Calculated values of the volume per atom and net spin moment per atom are reported for 12 crystals that contain iron. All calculations were performed with VASP 6.6.1 at the PBE level.

```
crystal     structure  volume per atom (Å³)  net moment per atom (μB)
FeCuC            Fdd2                  9.43                       0.0
Zn5Fe7C3         Pmma                 10.74                       0.5
Fe2P           P4/nmm                 11.28                       0.9
LuAlFeO4          R3m                 11.76                       0.6
Fe3Pt      Cu3Au type                 13.03                       2.1
TiFeGe           Ima2                 13.76                       0.0
Fe3Pd2Pt       P4/mmm                 13.89                       1.6
LaFeO3           P3m1                 14.25                       1.0
Ga4Fe3Pd7          R3                 14.76                       0.7
ZrFePd           Imma                 16.16                       0.5
La3Fe7Pt2        R-3m                 17.30                       0.0
YZnFe2P3         Cmcm                 17.41                       0.0
```

The volumes per atom range from 9.43 Å³ for FeCuC to 17.41 Å³ for YZnFe2P3. No clear relation between volume per atom and net spin moment per atom is apparent in this set. A close match in volume per atom between TiFeGe (13.76 Å³) and Fe3Pd2Pt (13.89 Å³) is not reflected in the net spin moment per atom, which amounts to 0.0 μB and 1.6 μB, respectively.